## A table of point defects in crystals that contain sulfur with their maximum gap near the Fermi level and distance to the site's neighbours

Calculations with r2SCAN+D3(BJ) in VASP supply the maximum gap near the Fermi level and distance to the site's neighbours of 16 point defects in crystals that contain sulfur, and these values make up the table below.

| crystal | crystal structure | defect | max. gap near the Fermi level (eV) | mean distance to neighbours (Å) |
|---|---|---|---|---|
| SnS2 | CdI2 type | Pt-doped, cell of 27 atoms | 1.872 | 2.3977 |
| BiS2 | C2/m | Pb-doped, cell of 36 atoms | 1.227 | 2.9107 |
| Ga3InSe3S | P3m1 | Al-doped, cell of 32 atoms | 1.165 | 2.4166 |
| BiSCl | Pnma | 12.5% Sb | 0.992 | 3.0082 |
| SnSeS | P2_1/m | I-doped, cell of 24 atoms | 0.963 | 3.0442 |
| Hf2SeS3 | P3m1 | Lu-doped, cell of 24 atoms | 0.934 | 2.6296 |
| W4Se5S3 | Pm | 25% Ta | 0.629 | 2.5053 |
| Sn3Se4S2 | Cm | Sb-doped, cell of 27 atoms | 0.449 | 2.8975 |
| HgS | P3_221 | Sb-doped, cell of 24 atoms | 0.440 | 2.5722 |
| ZrHf2Se4S2 | P3m1 | 12.5% Cl | 0.440 | 2.6752 |
| Sn4Se5S3 | Pm | As-doped, cell of 24 atoms | 0.419 | 2.7058 |
| WMoSe2S2 | Pm | 12.5% P | 0.343 | 2.3888 |
| GaS | R-3m | 25% C | 0.234 | 2.1946 |
| TiSnSeS3 | P3m1 | Sb-doped, cell of 24 atoms | 0.221 | 2.8772 |
| As2S3 | C2/m | 25% Sn | 0.206 | 2.5956 |
| Sn2Se3S | Pc | 25% Sb | 0.202 | 2.7228 |

The maximum gap near the Fermi level is largest for Pt-doped SnS2, which reaches 1.872 eV, and smallest for Sn2Se3S with 25% Sb, which has 0.202 eV. For these crystals, knowing the distance to the site's neighbours tells us little about the maximum gap near the Fermi level. The crystals Al-doped Ga3InSe3S and WMoSe2S2 with 12.5% P have nearly the same distance to the site's neighbours (2.4166 Å and 2.3888 Å) but clearly different maximum gaps near the Fermi level (1.165 eV and 0.343 eV).